### Band gap and mean nearest-neighbour distance of single layers that contain phosphorus

Here we look at 9 single layers that contain phosphorus. For each one, the band gap and mean nearest-neighbour distance were computed with LDA, using CP2K, and the results are collected in the table.

```
crystal      band gap (eV)  mean nearest-neighbour distance (Å)
SiP                    1.9                                2.250
B2PN                   1.8                                1.548
Si3AsP2                1.7                                2.272
Si6As5P                1.7                                2.320
AlBP2                  1.6                                1.948
Ge2Sn2P2IBr            1.0                                2.575
BP                     0.8                                1.834
InPN2                  0.0                                1.790
MnPSe3                 0.0                                2.292
```

For mean nearest-neighbour distance, the table runs from 1.548 Å for B2PN up to 2.575 Å for Ge2Sn2P2IBr. If you look for a link between band gap and mean nearest-neighbour distance here, you will not find a clear one.